### Crystals of space group I-42d: calculated formation energy, density and volume per atom

This table collects PBEsol results for the formation energy, density and volume per atom of 9 crystals of space group I-42d. I performed the calculations with Quantum ESPRESSO. The column of mean atomic masses reflects only the composition given by each formula, not the calculations.

```
crystal  formation energy (eV/atom)  mean atomic mass (u)  density (g/cm³)  volume per atom (Å³)
LiTlSe2                     -0.5846                  92.3            5.743                  26.7
Ge2SiN4                     -0.4916                  32.8            5.077                  10.7
GeS2                        -0.3431                  45.6            3.230                  23.4
TlCuSe2                     -0.2005                 106.5            7.041                  25.1
CdGeP2                      -0.0941                  61.7            4.632                  22.1
InCuTe2                     -0.2060                 108.4            6.057                  29.7
CdSnAs2                     -0.0873                  95.2            5.680                  27.8
ZnCdTe2                     -0.3767                 108.2            5.802                  31.0
AlGaBi2                      0.0836                 128.7            6.695                  31.9
```

In terms of volume per atom, AlGaBi2 (31.9 Å³) and Ge2SiN4 (10.7 Å³) mark the two ends of the set. In general, the mean atomic mass is higher where the volume per atom is larger, although the trend is not strict.

Compare LiTlSe2 and TlCuSe2. The volume per atom of LiTlSe2 is larger (26.7 Å³ against 25.1 Å³), but its mean atomic mass is lower (92.3 u against 106.5 u), contrary to the tendency. Among the crystals, 3 contain germanium. Their mean volume per atom is 18.7 Å³, compared with 28.7 Å³ for the others.